**Calculated refractive index, birefringence, static permittivity and band gap of crystals that contain strontium**

Listed below are 15 crystals that contain strontium with their refractive index, birefringence, static permittivity and band gap. All values were calculated with r2SCAN+D3(BJ), using the unnamed code.

<table>
<tr><th>crystal</th><th>structure</th><th>long-wavelength refractive index</th><th>birefringence, extraordinary less ordinary index</th><th>static relative permittivity</th><th>band gap (eV)</th></tr>
<tr><td>BaSrZrPdO6</td><td>F-43m</td><td>2.462</td><td>0.0000</td><td>27</td><td>1.624</td></tr>
<tr><td>Sr2ZrPdO6</td><td>Fm-3m</td><td>2.400</td><td>0.0000</td><td>28</td><td>1.767</td></tr>
<tr><td>Sr2SiGeO6</td><td>Fm-3m</td><td>1.971</td><td>0.0000</td><td>18</td><td>2.226</td></tr>
<tr><td>SrBiAsO6</td><td>P312</td><td>1.954</td><td>-0.3148</td><td>11</td><td>2.246</td></tr>
<tr><td>SrPtTeO6</td><td>P312</td><td>2.017</td><td>-0.3892</td><td>9</td><td>2.739</td></tr>
<tr><td>SrO</td><td>P6_3/mmc</td><td>1.778</td><td>0.0048</td><td>9</td><td>3.069</td></tr>
<tr><td>BaSr5O6</td><td>P-62m</td><td>1.935</td><td>0.0350</td><td>14</td><td>3.354</td></tr>
<tr><td>SrO</td><td>NiAs type</td><td>1.904</td><td>0.0364</td><td>13</td><td>3.544</td></tr>
<tr><td>SrO</td><td>rock salt</td><td>1.877</td><td>0.0000</td><td>16</td><td>3.795</td></tr>
<tr><td>Sr4CaO5</td><td>I4/m</td><td>1.879</td><td>-0.0008</td><td>18</td><td>3.864</td></tr>
<tr><td>SrSiO3</td><td>cubic perovskite</td><td>1.914</td><td>0.0000</td><td>19</td><td>3.922</td></tr>
<tr><td>Sr2SiGeN4</td><td>I-4</td><td>2.232</td><td>-0.0923</td><td>14</td><td>4.054</td></tr>
<tr><td>SrCl2</td><td>fluorite</td><td>1.670</td><td>0.0000</td><td>7</td><td>5.985</td></tr>
<tr><td>SrClF</td><td>P4/nmm</td><td>1.667</td><td>-0.0174</td><td>8</td><td>6.490</td></tr>
<tr><td>SrCa2F6</td><td>I4/mmm</td><td>1.480</td><td>0.0017</td><td>7</td><td>7.771</td></tr>
</table>

On the whole, the refractive index is lower where the band gap is larger. One exception: Sr2SiGeN4 has a larger band gap than SrO (P6_3/mmc), 4.054 eV against 3.069 eV, but a higher refractive index, 2.232 against 1.778. Among the crystals, the 11 that contain oxygen average 2.923 eV in band gap. The others average 6.075 eV. The smallest band gap is that of BaSrZrPdO6, 1.624 eV. The largest is that of SrCa2F6, 7.771 eV.